A table of minimum direct gaps for crystals of four elements

Here we look at 13 crystals of four elements. Their minimum direct gaps, given in the table, come from calculations with HSE06@PBE carried out in GPAW. We start from structures that had already been relaxed with r2SCAN. The mean atomic mass in the table is not a result of the calculations but follows directly from the formula.

| crystal | structure | mean atomic mass (u) | minimum direct gap (eV) |
|---|---|---|---|
| NaTeHO4 | P2_1/c | 30.8 | 4.29 |
| ZrZnAl2N4 | Pm | 33.3 | 3.80 |
| Li2ZrWO6 | R3 | 38.5 | 5.12 |
| Ga2InBN4 | P3m1 | 40.1 | 2.03 |
| Zn2GeSnO6 | C2/m | 41.8 | 3.34 |
| NaAuC2N2 | R-3 | 45.3 | 2.10 |
| Al5GaAs5P | Cm | 50.9 | 2.38 |
| Al3InAs2P2 | Pm | 50.9 | 2.20 |
| Ba3MgNb2O9 | P-3m1 | 51.1 | 4.90 |
| AlInBAs3 | Cm | 62.9 | 1.18 |
| GaIn3As2P2 | Cm | 78.2 | 0.85 |
| MgZn2Te2Se | Cm | 81.5 | 1.76 |
| ZnPbSeS | P6_3mc | 95.9 | 1.95 |

The minimum direct gap is largest for Li2ZrWO6, at 5.12 eV, and smallest for GaIn3As2P2, at 0.85 eV. If we order the crystals by minimum direct gap, the mean atomic mass mostly decreases along the list, so a larger minimum direct gap tends to come with a lower mean atomic mass. Ba3MgNb2O9 and Ga2InBN4 go against this tendency. Ba3MgNb2O9 has the larger minimum direct gap (4.90 eV against 2.03 eV), yet its mean atomic mass is higher: 51.1 u against 40.1 u. Among the crystals, 4 contain oxygen. Their mean minimum direct gap is 4.41 eV, against 2.03 eV for the others.